Table of ionisation energy, electron affinity and minimum direct gap for films with (110) faces

This table holds calculated values of the ionisation energy, electron affinity and minimum direct gap for 6 films with (110) faces. The calculations were done in SIESTA 5.4.2 at the optB88-vdW level. The crystal structures used here had been relaxed beforehand with r2SCAN.

| crystal | crystal structure | film | ionisation energy (eV) | electron affinity (eV) | minimum direct gap (eV) |
|---|---|---|---|---|---|
| InSb(110) | zinc blende | 13.8 Å | 4.53 | 4.07 | 0.46 |
| ZnSnSb2(110) | I-42d | 4.4 Å | 4.85 | 4.29 | 0.82 |
| Al4CO4(110) | Cmc2_1 | 9.6 Å | 4.32 | 4.15 | 0.21 |
| Rb2SiF6(110) | Fm-3m | 11.9 Å | 8.12 | 1.19 | 6.93 |
| Ba2MgSO6(110) | Fm-3m | 8.2 Å | 4.77 | 3.63 | 1.14 |
| SiGe(110) | zinc blende | 7.8 Å, H-capped | 4.71 | 3.33 | 1.39 |

There is a general tendency for the ionisation energy to be higher in crystals whose minimum direct gap is larger. An exception appears with SiGe(110) and ZnSnSb2(110). The ionisation energy of SiGe(110) is lower (4.71 eV, against 4.85 eV for ZnSnSb2(110)), even though SiGe(110) has the larger minimum direct gap (1.39 eV, against 0.82 eV). For the ionisation energy, the two extremes are Rb2SiF6(110), at 8.12 eV, and Al4CO4(110), at 4.32 eV.